### Computed values: volume per atom, net spin moment per atom and band gap on the k-point mesh of crystals that contain magnesium

In this example, VASP 6.6.1 and PBE+U were used to calculate the volume per atom, net spin moment per atom and band gap on the k-point mesh for 8 crystals that contain magnesium, and the results are collected in the table below. Zero stands for any gap under 0.1 eV.

| crystal | volume per atom (Å³) | net moment per atom (μB) | gap on the k-point mesh (eV) |
|---|---|---|---|
| EuGdMgP2 (Cmc2_1) | 24.24 | 2.981 | 0.0 |
| Eu6Mg23B (Fm-3m) | 26.64 | 1.502 | 0.0 |
| Eu6Mg23C (Fm-3m) | 26.54 | 1.456 | 0.0 |
| Eu2Mg16Pt7 (Cmmm) | 21.29 | 0.571 | 0.0 |
| MgCrHgF6 (P4_2nm) | 13.94 | 0.444 | 0.1 |
| Mg2Nb2FeO8 (C2/c) | 11.67 | 0.308 | 2.5 |
| Cs4Mg3MnF12 (R-3m) | 16.93 | 0.250 | 5.2 |
| Ba2Mg2NiF10 (C2/m) | 13.75 | 0.133 | 5.8 |

If we average separately, the 4 crystals that contain europium reach a mean band gap on the k-point mesh of 0.0 eV, and the rest reach 3.4 eV. One trend stands out: when the net spin moment per atom is larger, the band gap on the k-point mesh is in most cases smaller.